## Calculated mean nearest-neighbour distance and band gap of crystals of space group Imma

The table lists the mean nearest-neighbour distance and band gap of 7 crystals of space group Imma, calculated with LDA in CP2K 2026.2.

| crystal | mean nearest-neighbour distance (Å) | band gap (eV) |
|---|---|---|
| Ca3GeS | 2.728 | 0.549 |
| MgZnSe2 | 2.636 | 0.000 |
| Si2Ge | 2.346 | 0.442 |
| Pb2C | 2.205 | 0.000 |
| Sn2C | 2.055 | 0.000 |
| Ge2C | 1.884 | 0.000 |
| Si2C | 1.802 | 0.000 |

There is a tendency for a larger mean nearest-neighbour distance to go with a larger band gap. One counterexample is MgZnSe2, whose mean nearest-neighbour distance of 2.636 Å is larger than that of Si2Ge (2.346 Å), although its band gap, 0.000 eV, is smaller than the 0.442 eV of Si2Ge.